Calculated band gap, minimum optical phonon frequency and isotopically pure lattice thermal conductivity at 300 K for crystals that contain antimony

The table lists band gap, minimum optical phonon frequency and isotopically pure lattice thermal conductivity at 300 K for 8 crystals that contain antimony, all calculated at the r2SCAN level with the unnamed code.

| crystal | band gap (eV) | min. optical phonon at Γ (cm⁻¹) | lattice thermal conductivity at 300 K, single isotopes (W/(m K)) |
|---|---|---|---|
| Ga2In4Sb3As3 (P3m1) | 0.0 | 26.0 | 10.0 |
| Ga2InSb2P (P3m1) | 0.0 | 35.2 | 8.7 |
| Al7Sb2As4P (R3m) | 0.9 | 36.9 | 36.2 |
| Al2Ga3Sb5 (Imm2) | 1.0 | 51.4 | 37.5 |
| Al2Ga2SbAs3 (Amm2) | 0.5 | 52.5 | 30.1 |
| Al6Sb5P (Pmm2) | 1.0 | 52.7 | 29.3 |
| Ga5Sb2As3 (Imm2) | 0.3 | 53.8 | 19.9 |
| Ga3Sb2As (Imm2) | 0.3 | 60.4 | 22.6 |

Splitting the table, the 4 crystals that contain aluminium give a mean band gap of 0.8 eV, and the remaining ones 0.1 eV. Crystals with a larger band gap mostly have a higher isotopically pure lattice thermal conductivity at 300 K as well, though not in every case. Al6Sb5P and Al7Sb2As4P go against this: Al6Sb5P has the larger band gap (1.0 eV against 0.9 eV), yet its isotopically pure lattice thermal conductivity at 300 K is lower, 29.3 W/(m K) against 36.2 W/(m K).